### Elastic constant C12 and volume per atom for a set of crystals of space group P-42m

Below are 19 crystals of space group P-42m with their elastic constant C12 and volume per atom. I computed every value in SevenNet 0.13.0 at the SevenNet-0 level.

```
crystal    C12 (GPa)  volume per atom (Å³)
In4SbAsP2       35.7                29.575
Ga4SbAsP2       46.6                23.286
Si5GeSn2        48.4                23.804
Si5Sn2Pb        48.9                26.524
LiAgO           50.5                15.377
CaZn6CdS8       53.6                22.201
MgZn6CdS8       55.0                21.298
Al4SbAsP2       58.9                23.279
Si5Sn2C         63.9                20.068
MgZn2SnO4       90.8                14.071
MgZn2GeO4       93.0                13.485
YGa2InN4       101.9                14.464
MgZn2CdO4      105.5                13.475
MgZn2CuO4      118.9                12.301
ScGa2InN4      119.2                13.497
YAl2InN4       121.1                13.790
ZrHf2NbO8      128.9                11.297
ScAl2InN4      135.2                12.858
Zr2HfSnO8      272.4                11.586
```

The elastic constant C12 and the volume per atom tend to run against each other: where the elastic constant C12 is higher, the volume per atom is mostly smaller. Compare Al4SbAsP2 with LiAgO. With 58.9 GPa against 50.5 GPa, Al4SbAsP2 has a higher elastic constant C12, yet its volume per atom of 23.279 Å³ is larger than the 15.377 Å³ of LiAgO.